**A table of copper interstitials with their defect formation energy and maximum shift of a host atom**

The table below lists the defect formation energy and maximum shift of a host atom of 13 copper interstitials, as calculated with PBE in Quantum ESPRESSO 7.5.

| crystal | crystal structure | defect | defect formation energy (eV) | max. shift of a host atom (Å) |
|---|---|---|---|---|
| Al3AsP2 | P3m1 | Cu interstitial, cell of 25 atoms | 1.8 | 0.05 |
| CdF2 | fluorite | Cu interstitial, cell of 25 atoms | 3.0 | 0.08 |
| Al2GaAs2P | P3m1 | Cu interstitial, cell of 25 atoms | 1.9 | 0.12 |
| ZnSe | wurtzite | Cu interstitial, cell of 37 atoms | 2.5 | 0.12 |
| InAlN2 | P3m1 | Cu interstitial, cell of 37 atoms | 3.8 | 0.17 |
| Zr2HfTiO8 | I-4 | Cu interstitial, cell of 25 atoms | 4.4 | 0.27 |
| Zr3HfO8 | Pmm2 | Cu interstitial, cell of 25 atoms | 5.3 | 0.28 |
| ZrHf3O8 | I-42m | Cu interstitial, cell of 25 atoms | 5.5 | 0.29 |
| NaCl | rock salt | Cu interstitial, cell of 33 atoms | 4.0 | 0.31 |
| NbSiC2 | R3m | Cu interstitial, cell of 29 atoms | 1.4 | 0.66 |
| Sn3N4 | P6_3/m | Cu interstitial, cell of 29 atoms | 1.2 | 0.68 |
| La3YO6 | P3m1 | Cu interstitial, cell of 31 atoms | 4.0 | 0.90 |
| Rb3NaMg4F12 | Im-3m | Cu interstitial, cell of 41 atoms | 4.9 | 1.13 |

For these crystals, knowing the maximum shift of a host atom tells us little about the defect formation energy. If we separate the 3 crystals that contain aluminium from the rest, we find a mean maximum shift of a host atom of 0.11 Å for them and of 0.47 Å for the others. Among these crystals, the Cu interstitial in Rb3NaMg4F12 has the largest maximum shift of a host atom and the Cu interstitial in Al3AsP2 the smallest.

We treat the defects as neutral and give their energies for the exchange of atoms with the pure elements.